Each row is one of 12 crystals of space group Pmm2. The columns hold density and Fermi velocity. The values come from optB86b-vdW calculations run in VASP. The data do not establish that all of these crystals can be made. A number of them have only been calculated.

| crystal | density (g/cm³) | mean Fermi velocity (×10⁵ m/s) |
|---|---|---|
| TiVCu2 | 7.1 | 3.370 |
| TiNbCu2 | 7.6 | 3.810 |
| NiPdSiGe | 7.9 | 6.206 |
| FeCoNi2 | 8.9 | 2.609 |
| Ag3As | 9.3 | 7.202 |
| HfAlCoCu | 9.5 | 3.669 |
| TaAlCoCu | 10.0 | 3.301 |
| TiTaCu2 | 10.1 | 3.752 |
| TiCu2W | 10.6 | 3.794 |
| VWC2 | 10.9 | 2.891 |
| AgIrW2 | 18.0 | 3.938 |
| CoPtW2 | 18.1 | 4.394 |

The density ranges from 7.1 g/cm³ for TiVCu2 to 18.1 g/cm³ for CoPtW2. Knowing the density of a crystal here says little about its Fermi velocity. The 4 crystals that contain tungsten have a mean density of 14.4 g/cm³. The others have a mean of 8.8 g/cm³.